For 6 sheets that contain bismuth, interlayer binding energy, layer spacing and mean nearest-neighbour distance were calculated with PBE+D3(BJ) in Quantum ESPRESSO 7.5 and are tabulated below.

```
crystal                               form  binding energy of the two layers (J/m²)  layer spacing (Å)  mean nearest-neighbour distance (Å)
Bi2Se2S               parallel, Se over Se                                   0.2254             10.379                                2.873
Bi2TeSe2           turned 180°, Se over Bi                                   0.3817              9.877                                2.942
Bi2S3                  parallel, S over Bi                                   0.3115              9.352                                2.775
Bi2Te2Se              parallel, Te over Se                                   0.4364              9.938                                3.051
Bi2Te3    turned 180°, Te over a deeper Te                                   0.4127             10.348                                3.094
BiSbTe3      parallel, Te over a deeper Te                                   0.4739             10.047                                3.057
```

The mean nearest-neighbour distance is largest for Bi2Te3, at 3.094 Å, and smallest for Bi2S3, at 2.775 Å. Where the mean nearest-neighbour distance is larger, the interlayer binding energy is usually higher too. One departure: Bi2Se2S exceeds Bi2S3 in mean nearest-neighbour distance (2.873 Å against 2.775 Å), while its interlayer binding energy of 0.2254 J/m² is lower than the 0.3115 J/m² of Bi2S3.